The band gap, volume per atom and effective hole mass of crystals that contain fluorine

This table holds calculated band gap, volume per atom and effective hole mass for 7 crystals that contain fluorine. The method was r2SCAN+D3(BJ)-ATM, run in the unnamed plane-wave code.

| crystal | band gap (eV) | volume per atom (Å³) | hole mass (mₑ) |
|---|---|---|---|
| Ti3Br5ClF6 (C2) | 0.9 | 24.1 | 1.212 |
| Ti3Br4Cl2F6 (C2/m) | 1.0 | 23.9 | 1.518 |
| SbI3F8 (P-1) | 2.0 | 21.9 | 3.341 |
| CaBiS2F (P4/nmm) | 1.0 | 21.3 | 0.183 |
| GaInF6 (R-3) | 5.6 | 12.7 | 3.090 |
| InOF (Fddd) | 2.2 | 12.6 | 0.827 |
| ZnH10C10N2F4 (P2_1/c) | 2.9 | 9.5 | 3.558 |

The volume per atom tends to fall as the band gap rises. It is mostly smaller where the band gap is larger. SbI3F8 is an exception. Its band gap is larger than that of CaBiS2F, 2.0 eV against 1.0 eV. Yet its volume per atom is larger, 21.9 Å³ against 21.3 Å³. In volume per atom, Ti3Br5ClF6 leads the table with 24.1 Å³. ZnH10C10N2F4 comes last with 9.5 Å³.